The table below lists the mean nearest-neighbour distance and surface energy of 13 films with (100) faces, which I calculated with CHGNet 0.3.0 in the chgnet package.

\begin{tabular}{lrrrr}
\hline
crystal & crystal structure & film & mean nearest-neighbour distance (Å) & surface energy (J/m²) \\
\hline
BiVO4(100) & P4/nbm & 5.6 Å & 1.8351 & 0.1 \\
Sc2GeTe4(100) & I-4m2 & 8.7 Å & 2.8239 & 0.2 \\
Ga2In3As5(100) & I-4m2 & 4.3 Å & 2.5109 & 0.2 \\
Zn2CdS3(100) & I-4m2 & 7.9 Å & 2.3454 & 0.3 \\
Li2VAlO4(100) & Pmmn & 10.1 Å & 1.8739 & 0.4 \\
TiRuO4(100) & Cmmm & 6.5 Å & 1.9052 & 0.5 \\
Co2SiGe(100) & P2\_1 & 9.1 Å & 2.3129 & 0.7 \\
CeFeSi(100) & P4/nmm & 10.0 Å & 2.4692 & 0.9 \\
ThRu2Ge2(100) & I4/mmm & 8.5 Å & 2.5729 & 0.9 \\
Sr2MgWO6(100) & I4/m & 11.0 Å & 2.0280 & 1.1 \\
MnP(100) & Pnma & 7.7 Å & 2.2720 & 1.3 \\
HfO2(100) & P4\_2/nmc & 5.3 Å & 2.0449 & 1.4 \\
Hf2Pd(100) & I4/mmm & 8.2 Å & 2.8011 & 1.5 \\
\hline
\end{tabular}

In this table the mean nearest-neighbour distance and the surface energy showed no clear relation. Sc2GeTe4(100) and Hf2Pd(100) had nearly the same mean nearest-neighbour distance (2.8239 Å and 2.8011 Å) but clearly different surface energy: 0.2 J/m² against 1.5 J/m². In terms of surface energy, Hf2Pd(100) was at the top with 1.5 J/m² and BiVO4(100) at the bottom with 0.1 J/m².